The table below gives the formation energy, maximum zone-centre phonon frequency without LO shift and shear modulus of 11 crystals that contain tin, calculated with PBEsol in the unnamed code.

```
crystal,formation energy (eV/atom),"max. phonon at Γ, no LO shift (cm⁻¹)",shear modulus (GPa)
LaScSn (I4/mmm),-0.679,213.6,21.4
Y2Al3SiSn (Cm),-0.508,327.8,55.0
WSnS4 (Imma),-0.478,360.8,24.9
CdSn4Se5 (I4/m),-0.445,136.6,25.4
ZnAg2SnS4 (I-4),-0.407,332.6,18.6
NiPdSn4 (P4/mmm),-0.325,174.9,25.7
CaRu4Sn6 (I-42m),-0.286,265.8,55.7
InNiSn (half-Heusler),-0.225,180.0,43.7
Cd2SiSnP4 (I-4),-0.150,452.7,34.3
Ag2SnTe2Se (Cmc2_1),-0.101,192.6,12.4
GeSn2N4 (P2_1/m),0.133,833.7,41.0
```

The formation energy does not follow the maximum zone-centre phonon frequency without LO shift in any clear way across this set.